Table: volume per atom and density of crystals that contain gallium

Below are 12 crystals that contain gallium. Their volume per atom and density come from calculations with LDA, run in VASP 6.6.1. The mean atomic mass follows from the formula alone. No calculation of the crystal is needed for it.

| crystal | structure | mean atomic mass (u) | volume per atom (Å³) | density (g/cm³) |
|---|---|---|---|---|
| SmGa2Pd2 | I4/mmm | 100.53 | 17.81 | 9.37 |
| LaGa2Ni | Cmmm | 84.26 | 18.61 | 7.52 |
| Y2Ga8Co | P4/mmm | 72.23 | 16.79 | 7.14 |
| GaIn5N6 | P31m | 60.66 | 14.35 | 7.02 |
| GaIn5N6 | Cm | 60.66 | 14.38 | 7.00 |
| GaSb | R-3m | 95.74 | 28.03 | 5.67 |
| Ga2TeSe | P-6m2 | 86.50 | 26.24 | 5.47 |
| Ga3InAs3P | Pm | 72.47 | 22.75 | 5.29 |
| Ga3InSe3S | P3m1 | 74.12 | 23.88 | 5.15 |
| Ga3AlAs4 | Cm | 66.98 | 22.18 | 5.01 |
| AlGa3As3P | Pm | 61.49 | 21.56 | 4.74 |
| Li2Ga | Cmcm | 27.87 | 14.26 | 3.25 |

Compare the columns for volume per atom and mean atomic mass. Where the volume per atom is larger, the mean atomic mass is mostly higher too. Ga3InAs3P and SmGa2Pd2 go against this tendency. Ga3InAs3P has the larger volume per atom of the two (22.75 Å³ and 17.81 Å³), but its mean atomic mass of 72.47 u is lower than that of SmGa2Pd2, which is 100.53 u. GaIn5N6 (P31m) has a volume per atom of 14.35 Å³ and Li2Ga one of 14.26 Å³, so the two are nearly equal in this respect. Their mean atomic mass tells a different story: 60.66 u for GaIn5N6 (P31m), 27.87 u for Li2Ga.